VASP calculations with HSE06 give the electron affinity, ionisation energy and minimum direct gap listed here for 10 films that contain tellurium. The structures used here are PBEsol relaxations.

| crystal | crystal structure | film | electron affinity (eV) | ionisation energy (eV) | minimum direct gap (eV) |
|---|---|---|---|---|---|
| LaTeF(100) | P4/nmm | 6.4 Å | 2.9 | 4.51 | 1.60 |
| PbTe(001) | rock salt | 9.7 Å | 3.5 | 4.73 | 1.19 |
| CaTe(110) | rock salt | 20.0 Å | 2.6 | 4.76 | 2.11 |
| KNaLi2Te2(110) | Pmma | 9.3 Å | 2.0 | 4.80 | 2.82 |
| Ge4SnTe4S(11-20) | R3m | 8.4 Å | 3.8 | 4.93 | 1.16 |
| Sb4Te3Se3(110) | P-1 | 14.0 Å | 4.4 | 5.09 | 0.77 |
| Pb3TeSeS(100) | I4mm | 4.4 Å | 3.3 | 5.19 | 1.98 |
| Sc2Sb2Te5Se(010) | Cm | 6.0 Å | 4.3 | 5.29 | 0.94 |
| BaTe3(100) | P-42_1m | 11.9 Å | 3.9 | 5.41 | 1.56 |
| SrZnTe2(110) | – | 9 Å, Zn at the surface | 5.4 | 6.15 | 0.75 |

The electron affinity and the minimum direct gap tend to move in opposite directions: a larger electron affinity mostly comes with a smaller minimum direct gap. The trend fails for Pb3TeSeS(100) against LaTeF(100). Electron affinity: 3.3 eV and 2.9 eV. Minimum direct gap: 1.98 eV and 1.60 eV. So Pb3TeSeS(100) has the larger electron affinity, yet its minimum direct gap is larger. Minimum direct gap ranges from 0.75 eV for SrZnTe2(110) to 2.82 eV for KNaLi2Te2(110).